Fermi velocity, density, lattice parameter a and shear modulus of crystals of the Cu3Au type that contain gallium

The table lists Fermi velocity, density, lattice parameter a and shear modulus for 7 crystals of the Cu3Au type that contain gallium. All values were calculated with r2SCAN in VASP.

```
crystal  mean Fermi velocity (×10⁵ m/s)  density (g/cm³)  a (Å)  shear modulus (GPa)
LaGa3                               6.4             6.57   4.45                36.41
GaRu3                               2.9            11.23   3.81                50.18
LuGa3                               8.3             8.80   4.17                47.24
MgGa3                              12.7             5.44   4.15                14.02
Zr3Ga                               3.6             6.96   4.34                57.25
YGa3                                8.0             6.46   4.25                41.82
ScGa3                               7.1             6.22   4.08                42.46
```

In most cases, the shear modulus is higher when the density is higher. This is a tendency, not a law. LaGa3 goes against this. Its density is higher than that of ScGa3, 6.57 g/cm³ against 6.22 g/cm³. Yet its shear modulus is lower: 36.41 GPa against 42.46 GPa. Here is a group series: ScGa3 42.46 GPa, YGa3 41.82 GPa, LaGa3 36.41 GPa. The shear modulus decreases from each crystal to the next. At the top of the range is Zr3Ga, with the highest shear modulus: 57.25 GPa. At the bottom is MgGa3, with 14.02 GPa.